# Calculated ionisation energy and minimum direct gap of films that contain antimony

Using VASP, I obtained the ionisation energy and minimum direct gap of 13 films that contain antimony at the PBE level. These calculated values are listed in the table.

```
crystal	crystal structure	film	ionisation energy (eV)	minimum direct gap (eV)
KMgSb(100)	P4/nmm	19.4 Å	3.64	1.03
GaIn4Sb5(11-20)	R3m	4.6 Å	4.82	1.31
AlGa2Sb2As(11-20)	P3m1	4.3 Å	5.06	1.47
In3Sb2As(100)	I-4m2	9.2 Å	4.60	0.57
KSb(010)	P2_1/c	7.1 Å	3.13	0.34
Al2Ga2Sb3As(11-20)	R3m	10.8 Å	4.76	0.68
Ga4In2SbAsP4(100)	–	8 Å, Sb at the surface	4.95	1.27
AlIn2Sb3(100)	I-4m2	9.2 Å	4.63	0.77
CaZn2Sb2(10-11)	–	14 Å, Zn at the surface	3.94	0.46
Al4SbAsP2(010)	Cm	8.1 Å	5.34	1.30
AlGa2SbAs2(11-20)	P3m1	4.2 Å	5.20	1.55
Ga5SbAs4(010)	Cm	4.1 Å	5.13	1.59
BiSb2I2Br(100)	P2_1	8.7 Å	5.39	1.22
```

On the whole, the ionisation energy rises with the minimum direct gap: where the minimum direct gap is larger, the ionisation energy is mostly higher too. An exception is AlGa2Sb2As(11-20): its minimum direct gap of 1.47 eV is larger than that of BiSb2I2Br(100) (1.22 eV), but its ionisation energy is lower, 5.06 eV compared with 5.39 eV. At 5.39 eV, the ionisation energy of BiSb2I2Br(100) is the highest in the table. The lowest ionisation energy, 3.13 eV, belongs to KSb(010).